**Calculated minimum direct gaps of crystals of space group R3m**

Listed below are 13 crystals of space group R3m together with their minimum direct gaps. These values were obtained from calculations with PBE performed in Quantum ESPRESSO. The crystal structures had been relaxed beforehand with PBEsol. Unlike the other columns, the mean atomic mass was derived from the formula of each crystal rather than calculated.

\begin{tabular}{lrr}
\hline
crystal & mean atomic mass (u) & minimum direct gap (eV) \\
\hline
SrHfO3 & 62.82 & 4.2 \\
Na2Li2SO & 17.99 & 2.4 \\
MgGaInO4 & 38.98 & 2.3 \\
ZrHf2TiO8 & 52.01 & 2.1 \\
CsPbCl3 & 89.29 & 2.0 \\
Cs2TiBr3Cl3 & 73.31 & 1.8 \\
Na2Li2SeO & 25.81 & 1.7 \\
Y2ScInN4 & 49.20 & 1.5 \\
AlGa3AsP3 & 50.50 & 1.4 \\
B2PN & 16.65 & 1.4 \\
Na2Li2TeO & 33.91 & 1.0 \\
AlIn6As2P5 & 72.90 & 0.4 \\
GaBAs2 & 57.59 & 0.3 \\
\hline
\end{tabular}

The minimum direct gap was largest for SrHfO3, at 4.2 eV, and smallest for GaBAs2, at 0.3 eV. The mean atomic mass did not follow the minimum direct gap in any recognizable way among these crystals.